Below are calculated values of elastic constant C11, maximum zone-centre phonon frequency without LO shift and elastic constant C33 for 15 crystals of space group P6/mmm. All calculations used MACE-MPA-0 in MACE 0.3.16.

| crystal | C11 (GPa) | max. phonon at Γ, no LO shift (cm⁻¹) | C33 (GPa) |
|---|---|---|---|
| MgB2 | 395.95 | 584 | 326.95 |
| MgGa6Ir6 | 254.59 | 267 | 298.41 |
| In2Ni3Sn | 185.20 | 224 | 202.20 |
| TlSb2 | 59.57 | 53 | 72.40 |
| LaRu3As2 | 238.05 | 259 | 328.62 |
| GaRh3Ge2 | 245.73 | 246 | 299.83 |
| Cs2Zn3TeN2 | 69.28 | 636 | 43.38 |
| Ag2Hg | 91.24 | 133 | 135.43 |
| GaIr3Ge2 | 315.38 | 237 | 335.49 |
| CoRuSn2 | 214.08 | 249 | 259.13 |
| ErP2 | 95.95 | 205 | 228.30 |
| WB2 | 544.19 | 822 | 419.26 |
| BaLi9Co2 | 43.60 | 338 | 18.71 |
| YGa5 | 65.10 | 200 | 62.16 |
| GaCo3Ge2 | 269.19 | 307 | 324.36 |

The elastic constant C33 is highest for WB2, at 419.26 GPa, and lowest for BaLi9Co2, at 18.71 GPa. As a rule, the elastic constant C33 is higher for the crystals whose elastic constant C11 is higher. The tendency does not hold for MgGa6Ir6 and LaRu3As2. Although MgGa6Ir6 has the higher elastic constant C11, 254.59 GPa against 238.05 GPa, its elastic constant C33 of 298.41 GPa is lower than the 328.62 GPa of LaRu3As2. For the 3 crystals that contain germanium, the mean elastic constant C33 is 319.89 GPa, compared with 199.58 GPa for the others. Series with one element exchanged down a group: GaCo3Ge2 324.36 GPa, GaRh3Ge2 299.83 GPa, GaIr3Ge2 335.49 GPa. The elastic constant C33 follows no single direction.